# Crystals of the CsCl type and their calculated bulk modulus, volume per atom, Young's modulus and density of states near the Fermi level

The table below lists the bulk modulus, volume per atom, Young's modulus and density of states near the Fermi level of 14 crystals of the CsCl type, calculated with AM05 in VASP 6.6.1.

| crystal | bulk modulus (GPa) | volume per atom (Å³) | Young's modulus (GPa) | DOS within 0.2 eV of the Fermi level (states/eV per atom) |
|---|---|---|---|---|
| HfRu | 217.14 | 16.4 | 276.4 | 0.2 |
| ZrOs | 228.27 | 17.0 | 279.1 | 0.2 |
| AlNi | 172.89 | 11.7 | 212.6 | 0.4 |
| ZnCu | 133.30 | 12.4 | 105.5 | 0.2 |
| WMo | 305.13 | 15.5 | 376.2 | 0.5 |
| FeCo | 217.21 | 10.9 | 262.6 | 0.8 |
| TiRu | 233.86 | 14.1 | 305.5 | 0.3 |
| OsSi | 325.94 | 12.6 | 393.8 | 0.1 |
| AuPd | 183.06 | 15.7 | 110.0 | 0.6 |
| TiOs | 273.33 | 14.3 | 368.0 | 0.2 |
| ZrRu | 198.60 | 16.8 | 228.2 | 0.3 |
| HfOs | 245.22 | 16.6 | 325.9 | 0.2 |
| NbMo | 234.01 | 16.2 | 239.2 | 0.6 |
| CdCu | 106.50 | 15.5 | 89.1 | 0.3 |

The bulk modulus and the Young's modulus broadly rise together. Crystals with a higher bulk modulus mostly also have a higher Young's modulus. This does not hold for NbMo and HfRu. Although the bulk modulus of NbMo is higher (234.01 GPa compared with 217.14 GPa), its Young's modulus is lower (239.2 GPa compared with 276.4 GPa). For TiOs 368.0 GPa, ZrOs 279.1 GPa, HfOs 325.9 GPa, with one element exchanged down the periodic table, the Young's modulus is not monotonic. The highest Young's modulus in the table belongs to OsSi (393.8 GPa), and the lowest to CdCu (89.1 GPa).